**Calculated mean nearest-neighbour distance and net spin moment per atom of films that contain phosphorus**

The following table holds 6 films that contain phosphorus. For each of them the mean nearest-neighbour distance and net spin moment per atom were calculated with PBEsol, and the program used was VASP 6.6.1.

| crystal | crystal structure | film | mean nearest-neighbour distance (Å) | net moment per atom (μB) |
|---|---|---|---|---|
| GdP(001) | rock salt | 17.0 Å | 2.8022 | 3.496 |
| MnCoP(010) | Pnma | 3.4 Å | 2.2481 | 1.111 |
| CaMn2P2(11-20) | P-3m1 | 7.5 Å | 2.3464 | 0.828 |
| LiCoPO4(100) | I-4 | 11.9 Å | 1.6514 | 0.429 |
| NiP2O6(11-20) | P-31m | 9.0 Å | 1.6756 | 0.222 |
| FeCo2WP2(100) | Pmn2_1 | 5.4 Å | 2.2186 | 0.130 |

Of all the crystals in the table, GdP(001) has the largest mean nearest-neighbour distance, 2.8022 Å, and LiCoPO4(100) the smallest, 1.6514 Å. Crystals with a larger mean nearest-neighbour distance mostly have a larger net spin moment per atom as well. FeCo2WP2(100) and LiCoPO4(100) go against this. Although FeCo2WP2(100) has the larger mean nearest-neighbour distance of the two (2.2186 Å and 1.6514 Å), its net spin moment per atom of 0.130 μB is smaller than the 0.429 μB of LiCoPO4(100).